Using GPAW 26.7.0, the minimum direct gaps were calculated at the PW91 level for 15 crystals that contain tantalum, and the values are summarised in the following table. All calculations were carried out on structures relaxed beforehand with PBE. The mean atomic mass given in the table is derived from the composition alone and is not a result of the calculations.

| crystal | structure | minimum direct gap (eV) | mean atomic mass (u) |
|---|---|---|---|
| K6TaNbSe16 | C2 | 0.73 | 73.83 |
| ScZr2TaO8 | I-4 | 3.81 | 44.70 |
| KLiTa2O6 | Cmmm | 2.29 | 50.39 |
| NaLiTa2O6 | Cmmm | 2.79 | 48.78 |
| TaNbV2O10 | Pm | 1.70 | 38.27 |
| Li2TaNbO6 | R3 | 3.58 | 38.37 |
| KTaO3 | R-3 | 4.57 | 53.61 |
| Li2TaCo3O8 | R-3m | 0.96 | 35.69 |
| TaNb2VO10 | Pm | 1.93 | 41.26 |
| TaPb2BiO6 | I4/m | 1.91 | 90.03 |
| LiTaO3 | R-3 | 4.43 | 47.18 |
| LiTaO3 | R3c | 3.77 | 47.18 |
| Li2TaVO6 | R3 | 2.56 | 34.18 |
| Li16Ta2N8O | R-3 | 3.53 | 22.26 |
| LiTa2AgO6 | Cmmm | 1.64 | 57.27 |

The mean atomic mass gives no useful indication of the minimum direct gap for the crystals listed here. Of the crystals considered, KTaO3 has the largest minimum direct gap, at 4.57 eV, whereas K6TaNbSe16, at 0.73 eV, has the smallest.